### Mean nearest-neighbour distance and density of crystals of space group C2/m

The table lists the mean nearest-neighbour distance and density of 16 crystals of space group C2/m, calculated with PET-MAD-S 1.6 in UPET 0.3.1. These results say nothing about whether every crystal listed can be made. Some of them exist only on paper.

\begin{tabular}{lrr}
\hline
crystal & mean nearest-neighbour distance (Å) & density (g/cm³) \\
\hline
WSiGe & 2.6078 & 11.098 \\
ZrHfN2 & 2.2668 & 10.493 \\
CdHg4Te3Se2 & 2.9142 & 9.071 \\
Ta2Nb3As5 & 2.6072 & 8.946 \\
CoGe & 2.3684 & 8.447 \\
TaNb3V2C6 & 2.1460 & 8.310 \\
Pb2TeSe & 3.1494 & 7.976 \\
Pb3SeS2 & 2.9932 & 7.648 \\
Sn6Te2Se3S & 2.9945 & 5.962 \\
YSc4InN6 & 2.2353 & 5.335 \\
BaSrCd4P4 & 2.7530 & 5.324 \\
Sr4NbAlO8 & 2.1075 & 5.197 \\
BaW2S6 & 2.4214 & 5.066 \\
Sr4CoCuN4 & 2.0835 & 4.769 \\
TiNbAl6 & 2.7042 & 4.008 \\
Na6CdSn2 & 3.0386 & 3.125 \\
\hline
\end{tabular}

No clear link between mean nearest-neighbour distance and density appears in these data. The density is highest for WSiGe and lowest for Na6CdSn2, at 11.098 g/cm³ and 3.125 g/cm³.